Formation energy and band gap of crystals of space group I-4 from calculation

I ran r2SCAN calculations in VASP 6.6.1 for 13 crystals of space group I-4, and the table gives the formation energy and band gap that came out of them.

| crystal | formation energy (eV/atom) | band gap (eV) |
|---|---|---|
| Ca2WTeO8 | −2.421 | 3.6 |
| V4Ge5Sn | 0.217 | 0.0 |
| SiSnSe4 | −0.459 | 2.0 |
| HfSn5N8 | −0.128 | 0.8 |
| AlTlAg2S4 | −0.569 | 0.9 |
| HfZn4SiO8 | −2.326 | 3.0 |
| CaCu2GeTe4 | −0.418 | 0.2 |
| GaIn4As5 | −0.401 | 0.2 |
| ZnAgAsO4 | −1.239 | 1.4 |
| ZnCu2SiS4 | −0.692 | 2.1 |
| AlGa4As5 | −0.492 | 1.3 |
| BaSrZrSnO6 | −3.086 | 4.8 |
| ZrHfGe2O8 | −2.875 | 4.7 |

- The band gap ranges from 0.0 eV for V4Ge5Sn to 4.8 eV for BaSrZrSnO6.
- On the whole, the band gap is smaller where the formation energy is higher, though not in every case.
- The tendency does not hold for SiSnSe4 and AlTlAg2S4. The formation energy of SiSnSe4 is −0.459 eV/atom and that of AlTlAg2S4 is −0.569 eV/atom, but the band gap of SiSnSe4, 2.0 eV, is larger than the 0.9 eV of AlTlAg2S4.
- The 5 crystals that contain oxygen have a mean band gap of 3.5 eV, the others one of 0.9 eV.